# Table: width of the top valence band and shortest interatomic distance of crystals with the zinc-blende structure

The table below lists the width of the top valence band and shortest interatomic distance of 9 crystals with the zinc-blende structure, calculated with PBE in the unnamed plane-wave code. No calculation was needed for the mean atomic mass, which is obtained from the formula.

| crystal | top valence band width (eV) | shortest distance (Å) | mean atomic mass (u) |
|---|---|---|---|
| TlBr | 1.1 | 3.248 | 142.14 |
| CuI | 1.5 | 2.632 | 95.22 |
| ZnSe | 2.5 | 2.482 | 72.18 |
| BeTe | 3.1 | 2.452 | 68.31 |
| AlP | 2.7 | 2.385 | 28.98 |
| ZnS | 2.6 | 2.357 | 48.72 |
| BeSe | 3.2 | 2.242 | 43.99 |
| BeS | 3.3 | 2.111 | 20.54 |
| BN | 6.5 | 1.569 | 12.41 |

If the crystals are compared in pairs, the one with the larger shortest interatomic distance usually has the smaller width of the top valence band. Compare BeTe with ZnS: BeTe has the larger shortest interatomic distance (2.452 Å against 2.357 Å) but the larger width of the top valence band (3.1 eV against 2.6 eV). At the top of the range for width of the top valence band is BN, with 6.5 eV. At the bottom is TlBr, with 1.1 eV.